**Computed distance to the site's neighbours, substitution energy and change in volume per atom for gold-doped crystals that contain sulfur**

Here we have 11 gold-doped crystals that contain sulfur, and for each one the table lists the distance to the site's neighbours, substitution energy and change in volume per atom, all calculated with PBE in VASP 6.6.1.

| crystal | crystal structure | defect | mean distance to neighbours (Å) | substitution energy (eV) | change in volume (%) |
|---|---|---|---|---|---|
| Mg2SnS4 | Pnma | Au-doped, cell of 28 atoms | 2.704 | 3.9 | 0.771 |
| Mg2Cd4SeS5 | P3m1 | Au-doped, cell of 36 atoms | 2.574 | 3.6 | 0.063 |
| ZnS | P6_3mc | Au-doped, cell of 32 atoms | 2.463 | 2.6 | 0.773 |
| Cd2SeS | P3m1 | Au-doped, cell of 36 atoms | 2.556 | 2.3 | −0.721 |
| Zn2CdS3 | I-4m2 | Au-doped, cell of 30 atoms | 2.489 | 2.2 | −0.883 |
| CdZnS2 | P-4m2 | Au-doped, −1.5% biaxial strain in the (001) plane, cell of 32 atoms | 2.490 | 2.2 | −0.359 |
| ZnCd2SeS2 | P3m1 | Au-doped, cell of 24 atoms | 2.558 | 2.2 | 0.583 |
| Mg2ZnS3 | Immm | Au-doped, cell of 30 atoms | 2.679 | 1.9 | 2.167 |
| SnPb2S3 | P-3m1 | Au-doped, cell of 24 atoms | 2.887 | 1.8 | −0.863 |
| MgHgS2 | P-4m2 | Au-doped, cell of 32 atoms | 2.504 | 1.4 | −0.914 |
| In2FeS4 | spinel | Au-doped, cell of 28 atoms | 2.488 | 0.5 | 1.636 |

Here the distance to the site's neighbours doesn't say much about the substitution energy, and the two don't line up in any clear way. Nothing in the table has a substitution energy above that of Au-doped Mg2SnS4, 3.9 eV, or below that of Au-doped In2FeS4, 0.5 eV.

The defects are neutral, and their energies are for atoms exchanged with the pure elements.